### Table of formation energy, density of states near the Fermi level, volume per atom and density for crystals that contain aluminium

The table lists 12 crystals that contain aluminium with their formation energy, density of states near the Fermi level, volume per atom and density. We calculate all values with PBE+D3(BJ) in Quantum ESPRESSO 7.5.

```
crystal    structure  formation energy (eV/atom)  DOS within 0.2 eV of the Fermi level (states/eV per atom)  volume per atom (Å³)  density (g/cm³)
Al2B2SbN3        R3m                       -0.49                                                       0.11                  11.0            4.497
Al2GePbO6      P-3m1                       -1.91                                                       0.11                  11.9            6.013
AlPN2          P-6m2                        0.01                                                       0.38                  12.2            2.924
Al2PN          P-4m2                       -0.75                                                       0.08                  14.7            2.800
AlAuSeO          R3m                       -1.06                                                       0.28                  16.6            7.954
AlGa       CsCl type                        0.08                                                       0.42                  17.0            4.717
AlBAs2         P-3m1                        0.19                                                       0.34                  17.4            4.480
Al2TeSe2         R3m                       -0.60                                                       0.21                  22.7            4.965
Al2TeSe2        R-3m                       -0.62                                                       0.18                  22.8            4.951
AlCuTe2         Amm2                       -0.05                                                       0.24                  23.9            6.017
Al2Te2Se        R-3m                       -0.43                                                       0.28                  24.6            5.246
NaAlTe2         Amm2                       -0.43                                                       0.39                  27.6            4.584
```

The density of states near the Fermi level of AlGa is 0.42 states/eV per atom. This is the highest value here. The lowest value belongs to Al2PN, at 0.08 states/eV per atom. As a rule, a higher formation energy comes with a higher density of states near the Fermi level. The rule is a tendency, not a law. AlAuSeO has a formation energy of -1.06 eV/atom and a density of states near the Fermi level of 0.28 states/eV per atom. Al2B2SbN3 has a higher formation energy, -0.49 eV/atom. Its density of states near the Fermi level, 0.11 states/eV per atom, is nonetheless lower. This pair goes against the trend.